## Computed density of states near the Fermi level and formation energy for crystals of two elements

Here are the density of states near the Fermi level and formation energy I calculated for 14 crystals of two elements, using PBE as implemented in GPAW.

```
crystal,structure,DOS within 0.2 eV of the Fermi level (states/eV per atom),formation energy (eV/atom)
Ta2S5,I4/mmm,0.44,-0.54
In3Pt2,P-3m1,0.25,-0.47
AlNi,Amm2,0.50,-0.46
VB,rock salt,0.27,-0.41
Zn5Pt3,Pmm2,0.33,-0.37
ZrAl8,I4/mmm,0.51,-0.12
TiW2,C2/m,0.91,-0.06
ZnCu4,I4/m,0.29,-0.05
CoSn2,I4/mcm,0.53,-0.05
AgHg,CsCl type,0.30,0.07
Co3Cu5,P2/m,0.74,0.15
Al3In,Cu3Au type,0.46,0.15
Si3Sn,C2,0.19,0.25
Sn5C3,P-43m,0.24,0.94
```

I looked for a link between the formation energy and the density of states near the Fermi level, but within this table there is none that stands out.